This table gives calculated net spin moments per atom for 7 crystals of space group P-6m2 that contain arsenic. The method is PBEsol, and the calculations were done in Quantum ESPRESSO 7.5. The mean atomic mass is taken from the formula of each crystal. It is not a result of the calculations.

| crystal | mean atomic mass (u) | net moment per atom (μB) |
|---|---|---|
| ZrMn6Al3As3 | 55.89 | 0.896 |
| Fe2AsI | 78.38 | 1.067 |
| Ca3VAs2C | 47.58 | 0.324 |
| Sc2CoSiAs4 | 59.58 | 0.182 |
| Mn2AlAs3 | 60.27 | 1.013 |
| TaMn6Al3As3 | 62.79 | 0.891 |
| Fe2AsBr | 66.63 | 0.996 |

- Fe2AsI has the largest net spin moment per atom in the table, 1.067 μB. The smallest net spin moment per atom belongs to Sc2CoSiAs4, at 0.182 μB.
- As a rule here, the mean atomic mass is higher in crystals whose net spin moment per atom is larger.
- ZrMn6Al3As3 and Sc2CoSiAs4 go against this. Although ZrMn6Al3As3 has the larger net spin moment per atom of the two (0.896 μB and 0.182 μB), its mean atomic mass of 55.89 u is lower than the 59.58 u of Sc2CoSiAs4.